The table lists the gap between filled and empty levels and outward shift of the neighbours of 6 point defects in crystals that contain tin. All values were calculated with r2SCAN in VASP 6.6.1.

```
crystal,crystal structure,defect,gap between filled and empty levels (eV),mean outward shift of neighbours (Å)
Si2Ge3SnN8,Imm2,"Sn-on-Si antisite, cell of 28 atoms",2.47,0.2
NaSnP,P6_3mc,"Na vacancy, cell of 23 atoms",0.00,0.0
GeSnO4,Cmmm,"Ge-on-Sn antisite, cell of 24 atoms",1.46,-0.1
SnC,zinc blende,"Sn vacancy, cell of 31 atoms",0.00,0.3
PtSnSeS3,Ima2,"S-on-Pt antisite, cell of 24 atoms",0.72,0.1
SnPb2Se3,P-3m1,"Sn vacancy, cell of 23 atoms",0.00,0.0
```

There is no clear link between the gap between filled and empty levels and the outward shift of the neighbours in these data.